Listed below are the calculated mean nearest-neighbour distance, transverse speed of sound and formation energy of 6 crystals of 6 elements. The calculations were done with PET-OMAD-S in UPET 0.3.1.

```
crystal           structure  mean nearest-neighbour distance (Å)  transverse speed of sound (km/s)  formation energy (eV/atom)
Zn4Cd2Hg2P4Br3Cl       Fmm2                                 2.42                              1.69                     -0.3870
Zn2CdHgP2BrCl            Cm                                 2.40                              1.63                     -0.3960
Cu2HgSnTeSeS2            Cm                                 2.39                              1.73                     -0.2384
Cu2HgGeTeSeS2            Cm                                 2.37                              1.85                     -0.2227
Cu2HgSiTeSeS2            Cm                                 2.31                              1.96                     -0.2839
YSc2AlGaIn3N8            Cm                                 2.21                              3.92                     -0.7995
```

The transverse speed of sound is highest for YSc2AlGaIn3N8 (3.92 km/s) and lowest for Zn2CdHgP2BrCl (1.63 km/s). In most cases, a higher transverse speed of sound goes together with a smaller mean nearest-neighbour distance. A comparison of Zn4Cd2Hg2P4Br3Cl with Zn2CdHgP2BrCl runs against this tendency: Zn4Cd2Hg2P4Br3Cl has a higher transverse speed of sound (1.69 km/s against 1.63 km/s), and yet its mean nearest-neighbour distance, 2.42 Å, is larger than the 2.40 Å of Zn2CdHgP2BrCl. The transverse speed of sound decreases at each step of the series Cu2HgSiTeSeS2 1.96 km/s, Cu2HgGeTeSeS2 1.85 km/s, Cu2HgSnTeSeS2 1.73 km/s, in which one element moves down its group while the rest stays the same.